Calculations with PET-OMat-S in UPET 0.3.1 supplied the change in volume per atom and distance to the site's neighbours shown below for 9 point defects in crystals that contain aluminium.

```json
[
  {"crystal": "Y2AlSi2", "crystal structure": "Immm", "defect": "10% Ga", "change in volume (%)": 0.7, "mean distance to neighbours (Å)": 2.57},
  {"crystal": "Al2Ru", "crystal structure": "Fddd", "defect": "Co-doped, cell of 24 atoms", "change in volume (%)": -0.8, "mean distance to neighbours (Å)": 2.64},
  {"crystal": "AlNi", "crystal structure": "Cmmm", "defect": "6.25% Mn, +1.6% biaxial strain in the (110) plane", "change in volume (%)": 0.2, "mean distance to neighbours (Å)": 2.51},
  {"crystal": "AlGaPN", "crystal structure": "P3m1", "defect": "Si-doped, cell of 32 atoms", "change in volume (%)": 4.7, "mean distance to neighbours (Å)": 1.78},
  {"crystal": "InAlN2", "crystal structure": "Cm", "defect": "Si-doped, cell of 36 atoms", "change in volume (%)": 4.7, "mean distance to neighbours (Å)": 2.36},
  {"crystal": "MnAl", "crystal structure": "CsCl type", "defect": "Cu-doped, cell of 32 atoms", "change in volume (%)": 0.6, "mean distance to neighbours (Å)": 2.55},
  {"crystal": "Al2O3", "crystal structure": "C2/m", "defect": "16.7% N", "change in volume (%)": 2.7, "mean distance to neighbours (Å)": 1.86},
  {"crystal": "AlFeCo2", "crystal structure": "Heusler", "defect": "Ir-doped, cell of 32 atoms", "change in volume (%)": 1.5, "mean distance to neighbours (Å)": 2.53},
  {"crystal": "Sc2AlN3", "crystal structure": "P4/nmm", "defect": "Zn-doped, cell of 48 atoms", "change in volume (%)": 0.7, "mean distance to neighbours (Å)": 2.26}
]
```

- There is a general tendency for the distance to the site's neighbours to be smaller in crystals with a larger change in volume per atom.
- One exception is Y2AlSi2 with 10% Ga: its change in volume per atom of 0.7 % is larger than the 0.2 % of AlNi with 6.25% Mn, but its distance to the site's neighbours, 2.57 Å, is larger than that of AlNi with 6.25% Mn, 2.51 Å.
- Among the entries, 3 crystals contain nitrogen. Their mean change in volume per atom is 3.4 %, while that of the others is 0.8 %.